### Values of electron affinity, ionisation energy and minimum direct gap for films with (11-20) faces that contain sulfur

The electron affinity, ionisation energy and minimum direct gap shown here for 11 films with (11-20) faces that contain sulfur come from LAK calculations run in VASP. All geometries were relaxed with r2SCAN first, and the values here were calculated on those.

| crystal | crystal structure | film | electron affinity (eV) | ionisation energy (eV) | minimum direct gap (eV) |
|---|---|---|---|---|---|
| ZnHgS2(11-20) | R3m | 7.9 Å | 4.3 | 6.215 | 1.922 |
| ZnHgSeS(11-20) | P3m1 | 8.1 Å | 4.3 | 6.161 | 1.906 |
| MgHg2S3(11-20) | P3m1 | 6.2 Å | 4.2 | 6.055 | 1.867 |
| MgCdS2(11-20) | R-3m | 15.2 Å | 4.0 | 5.430 | 1.477 |
| Cd2TeS(11-20) | R3m | 8.7 Å | 3.9 | 5.794 | 1.903 |
| PbS(11-20) | P6_3mc | 8.2 Å | 3.2 | 4.777 | 1.932 |
| Be4CdSe2S3(11-20) | R3m | 7.2 Å | 3.1 | 6.369 | 3.242 |
| Zn2BeS3(11-20) | P3m1 | 3.7 Å | 2.7 | 6.722 | 4.030 |
| KBiS2(11-20) | R-3m | 8.2 Å | 2.2 | 4.594 | 2.557 |
| RbYS2(11-20) | R-3m | 4.1 Å | 2.1 | 5.514 | 3.429 |
| Li2S(11-20) | P6_3/mmc | 3.9 Å | 1.7 | 4.978 | 3.292 |

Zn2BeS3(11-20) comes out on top for minimum direct gap with 4.030 eV, while MgCdS2(11-20) sits at the bottom with 1.477 eV. The minimum direct gap and the electron affinity mostly move in opposite directions, so a larger minimum direct gap usually means a smaller electron affinity.

ZnHgS2(11-20) and MgCdS2(11-20) go against the trend. With 1.922 eV against 1.477 eV, ZnHgS2(11-20) has the larger minimum direct gap, yet its electron affinity of 4.3 eV is larger than the 4.0 eV of MgCdS2(11-20). The mean minimum direct gap is 1.898 eV across the 3 crystals that contain mercury, compared with 2.733 eV across the others.